### Results for crystals of space group P-1 that contain oxygen: formation energy, volume per atom and density

This entry records formation energy, volume per atom and density of 12 crystals of space group P-1 that contain oxygen. The values were calculated with MACE-MPA-0, using MACE. The mean atomic mass came from the formula, not from the calculations. Calculations of this kind do not show whether all of these crystals can be made, and some of them exist only on paper.

| crystal | mean atomic mass (u) | formation energy (eV/atom) | volume per atom (Å³) | density (g/cm³) |
|---|---|---|---|---|
| Al2SiO5 | 20.26 | −3.0889 | 9.516 | 3.53 |
| ZrSi2GeO8 | 29.00 | −2.6057 | 9.577 | 5.03 |
| Nb2Cu3O8 | 38.80 | −1.7360 | 12.183 | 5.29 |
| K4PbO4 | 47.51 | −1.4024 | 22.017 | 3.58 |
| Rb4SnO4 | 58.29 | −1.5890 | 23.885 | 4.05 |
| ZrSiGe2O8 | 32.71 | −2.3612 | 10.070 | 5.39 |
| TiSi2GeO8 | 25.39 | −2.5971 | 9.031 | 4.67 |
| MgZnO2 | 30.42 | −2.1391 | 9.915 | 5.09 |
| BaCdAs2O7 | 46.51 | −1.8324 | 15.482 | 4.99 |
| HfSi2GeO8 | 36.27 | −2.6791 | 9.443 | 6.38 |
| KLi3PbO4 | 36.79 | −1.6570 | 12.920 | 4.73 |
| Zr2HfTiO8 | 44.73 | −3.4421 | 12.495 | 5.95 |

The volume per atom ranged from 9.031 Å³ for TiSi2GeO8 to 23.885 Å³ for Rb4SnO4. On the whole, a larger volume per atom went with a higher mean atomic mass in this table. The comparison of ZrSi2GeO8 with HfSi2GeO8 ran the other way. With 9.577 Å³ against 9.443 Å³, ZrSi2GeO8 had the larger volume per atom, yet its mean atomic mass of 29.00 u was lower than the 36.27 u of HfSi2GeO8. With a volume per atom of 9.516 Å³, Al2SiO5 was close to HfSi2GeO8 at 9.443 Å³. In mean atomic mass, however, the two stood apart, at 20.26 u and 36.27 u.